The table below lists the outward shift of the neighbours and maximum atomic spin moment of 11 point defects in crystals that contain nickel, all calculated with PBEsol in VASP 6.6.1.

\begin{tabular}{lrrrr}
\hline
crystal & crystal structure & defect & mean outward shift of neighbours (Å) & max. spin moment of an atom (μB) \\
\hline
AlNi3 & Cu3Au type & Al vacancy, cell of 31 atoms & -0.039 & 0.37 \\
MnFeNi3Pd3 & P-4m2 & Mn vacancy, cell of 31 atoms & -0.024 & 3.69 \\
FeNi6Sb & P4/mmm & Fe vacancy, cell of 31 atoms & -0.022 & 2.88 \\
MnNi3F8 & P2/m & F vacancy (site 4 of 4), cell of 23 atoms & -0.022 & 4.45 \\
NiCu & R-3m & Ni vacancy, cell of 31 atoms & -0.019 & 0.18 \\
FeCo4Ni3 & P-4m2 & Ni-on-Fe antisite, cell of 32 atoms & -0.004 & 2.67 \\
MnNi2Si & Heusler & Si vacancy, cell of 31 atoms & 0.002 & 3.28 \\
CoNi3 & I4/mmm & Ni-on-Co antisite, cell of 32 atoms & 0.006 & 1.73 \\
CoNiPt & I4mm & Ni-on-Co antisite, cell of 27 atoms & 0.015 & 1.83 \\
Fe6NiPt & P4/mmm & Pt-on-Ni antisite, cell of 32 atoms & 0.067 & 2.70 \\
K4NiPtH4 & P4/mmm & K vacancy (5-fold site), cell of 29 atoms & 0.140 & 0.41 \\
\hline
\end{tabular}

No other crystal in the table reaches the maximum atomic spin moment of the F vacancy in MnNi3F8, 4.45 μB, and none falls below that of the Ni vacancy in NiCu, 0.18 μB. Set against each other, the maximum atomic spin moments and outward shifts of the neighbours of these crystals scatter without a clear pattern. The 3 crystals that contain manganese have a mean maximum atomic spin moment of 3.81 μB, against 1.60 μB for the rest.